## Density of states near the Fermi level and change in volume per atom across point defects in crystals that contain niobium

Calculations with PBEsol in Quantum ESPRESSO gave the density of states near the Fermi level and change in volume per atom listed here. The table holds 15 point defects in crystals that contain niobium.

```
crystal     crystal structure                                                                defect  DOS within 0.4 eV of the Fermi level (states/eV per atom)  change in volume (%)
Hf3Nb2Al3            P6_3/mcm                                                                25% Sc                                                      0.829                 1.597
Ti2TaNbRu4             P4/mmm                                                              12.5% Hf                                                      0.791                 0.986
Nb2C                CdI2 type                                            Ti-doped, cell of 27 atoms                                                      0.539                -0.496
Hf3NbN4                 Pm-3m                                                                25% Se                                                      0.457                42.767
TaNbN                    P31m                                             O-doped, cell of 27 atoms                                                      0.455                 0.189
Hf2Nb2PC2N             I4/mmm                                             O-doped, cell of 32 atoms                                                      0.401                 0.609
TaNbC                    P3m1                                                               11.1% V                                                      0.396                -1.203
Nb2AlC               P6_3/mmc                                            Zn-doped, cell of 32 atoms                                                      0.374                -0.053
TiNbCN                  I-4m2                                                               12.5% B                                                      0.343                 0.990
NbSi2                  P6_422                                             V-doped, cell of 27 atoms                                                      0.341                -1.332
HfNbCN                    R3m  Si-doped, +1.5% biaxial strain in the (0001) plane, cell of 28 atoms                                                      0.329                 2.092
HfNb2CN2                P-3m1                                                                25% Zr                                                      0.325                 2.197
Nb2AsP                     Cm                                                              8.33% Hf                                                      0.317                 0.991
TaNb7N8                  Pmm2                                                               7.14% V                                                      0.220                -1.140
TaNbN2                   Pmm2                                            Se-doped, cell of 24 atoms                                                      0.118                 5.233
```

The largest change in volume per atom in the table belongs to Hf3NbN4 with 25% Se. The smallest belongs to V-doped NbSi2. Is density of states near the Fermi level related to change in volume per atom in this table? Not in any clear way. The change in volume per atom of Ti2TaNbRu4 with 12.5% Hf is 0.986 %. For TiNbCN with 12.5% B, it is 0.990 %, nearly the same. But the density of states near the Fermi level values are 0.791 states/eV per atom and 0.343 states/eV per atom.